**Minimum optical phonon frequency and refractive index for crystals of space group Cm: calculated values**

Here we have 15 crystals of space group Cm. Their minimum optical phonon frequency and refractive index were computed with r2SCAN, using the unnamed plane-wave code.

```
crystal        min. optical phonon at Γ (cm⁻¹)  long-wavelength refractive index
Mg2PbTe2Se                                  14                               2.5
ScAlO3                                      26                               1.9
CuAg2C3S3N3                                 32                               1.9
CaMg2ZnCd2Se6                               32                               2.3
CaMg2ZnCd2S6                                46                               2.1
Zn3CdSeS3                                   52                               2.4
HfTiO4                                      59                               2.1
AlGaIn2P4                                   61                               3.0
CaMg2ZnCd2O6                                65                               1.9
Li2MgSiSe3S                                 84                               2.1
Sc2SiSnO7                                   89                               1.9
In2SiGeO7                                  104                               1.8
ZrHfGe2O8                                  106                               1.9
Sc2SiGeO7                                  106                               1.9
Y2ScInN4                                   110                               2.9
```

The refractive index and the minimum optical phonon frequency appear to vary independently across this table.